**Films with (110) faces: work function and mean nearest-neighbour distance**

The table lists the work function and mean nearest-neighbour distance of 9 films with (110) faces, calculated with PBEsol in Quantum ESPRESSO.

\begin{tabular}{lrrrr}
\hline
crystal & crystal structure & film & work function (eV) & mean nearest-neighbour distance (Å) \\
\hline
InTe(110) & rock salt & 13.1 Å & 4.367 & 3.0053 \\
Ta(110) & bcc & 20.9 Å & 4.843 & 2.8045 \\
IrSn2(110) & fluorite & 6.7 Å & 4.563 & 2.7000 \\
TiCo(110) & CsCl type & 6.2 Å & 4.261 & 2.4619 \\
Ti2NbN3(110) & I4/mmm & 8.6 Å & 2.999 & 2.0642 \\
MoB4(110) & Immm & 10.1 Å & 5.131 & 1.8300 \\
Ag2Au7(110) & – & 13 Å, Ag at the surface & 4.352 & 2.8236 \\
CaHg(110) & CsCl type & 7.9 Å & 3.212 & 3.1683 \\
Mo(110) & bcc & 4.4 Å & 4.474 & 2.5320 \\
\hline
\end{tabular}

Of all entries, the mean nearest-neighbour distance of CaHg(110) was largest (3.1683 Å), and that of MoB4(110) was smallest (1.8300 Å). In these results, mean nearest-neighbour distance and work function did not appear to be related in any clear way.